**Record of change in volume per atom, substitution energy and distance to the site's neighbours for gallium-doped crystals**

The table below lists the change in volume per atom, substitution energy and distance to the site's neighbours of 12 gallium-doped crystals, all calculated with LDA in GPAW.

```
crystal,crystal structure,defect,change in volume (%),substitution energy (eV),mean distance to neighbours (Å)
Si7Ge3,R3m,"Ga-doped, cell of 30 atoms",0.415,0.3,2.4068
Ge,Ia-3,"Ga-doped, cell of 32 atoms",-0.316,-0.1,2.4562
SiGe,R-3m,"Ga-doped, cell of 28 atoms",0.516,0.4,2.4034
Si7Ge,R3m,"Ga-doped, +1% biaxial strain in the (0001) plane, cell of 32 atoms",0.479,0.6,2.3917
Si2Ge,P3m1,"Ga-doped, cell of 24 atoms",0.535,0.4,2.4041
Si3Ge3Sn2,P3m1,"Ga-doped, cell of 32 atoms",0.052,-0.2,2.4376
InMo3Se3,P6_3/m,"Ga-doped, cell of 28 atoms",-1.722,0.3,3.3004
BaAl4,I4/mmm,"Ga-doped, +1.5% biaxial strain in the (001) plane, cell of 25 atoms",-0.337,-0.4,2.6516
Si3Ge,P3m1,"Ga-doped, cell of 36 atoms",0.338,0.4,2.3916
SiC,R-3m,"Ga-doped, cell of 28 atoms",0.983,1.4,2.0289
Y2Ti2SiGe,P4mm,"Ga-doped, cell of 24 atoms",0.263,1.1,2.8464
Si6Ge5C,Cm,"Ga-doped, cell of 36 atoms",0.143,0.1,2.3703
```

Crystals with a larger change in volume per atom mostly had a higher substitution energy as well. One case ran the other way: Ga-doped SiGe, with the larger change in volume per atom (0.516 % against 0.263 % for Ga-doped Y2Ti2SiGe), had a substitution energy of 0.4 eV, lower than the 1.1 eV of Ga-doped Y2Ti2SiGe. Ga-doped SiC came out with the largest change in volume per atom (0.983 %), while Ga-doped InMo3Se3 had the smallest change in volume per atom (-1.722 %).

The defects were neutral. Their energies were taken with atoms exchanged with the pure elements.